# Data set: crystals of space group P4/mmm that contain fluorine and their lattice parameter a, band gap and density

We consider 10 crystals of space group P4/mmm that contain fluorine. For each of them, lattice parameter a, band gap and density were calculated with PBE, using CP2K 2026.2.

| crystal | a (Å) | band gap (eV) | density (g/cm³) |
|---|---|---|---|
| KWN2F | 3.9441 | 0.0 | 6.713 |
| SrPbF4 | 4.2013 | 4.2 | 5.865 |
| RbWN2F | 3.9701 | 0.0 | 7.496 |
| SrZnF4 | 3.8483 | 3.8 | 4.588 |
| Na2CaOF2 | 4.7189 | 2.2 | 2.269 |
| SrCdF4 | 4.0145 | 3.9 | 4.989 |
| BaCdF4 | 4.1437 | 3.7 | 5.242 |
| BaCaF4 | 4.1648 | 6.1 | 4.015 |
| GaH2F | 3.4458 | 0.0 | 3.179 |
| RbWP2F | 4.7392 | 0.0 | 5.652 |

Now we compare the lattice parameter a with the band gap. In this table, no clear relation between them can be seen. Of all the crystals, RbWP2F has the largest lattice parameter a, with 4.7392 Å. At the other end stands GaH2F, with 3.4458 Å. Two crystals can match in the lattice parameter a and still differ in the band gap. For RbWN2F and SrCdF4 the lattice parameters a are 3.9701 Å and 4.0145 Å. The band gaps are 0.0 eV and 3.9 eV.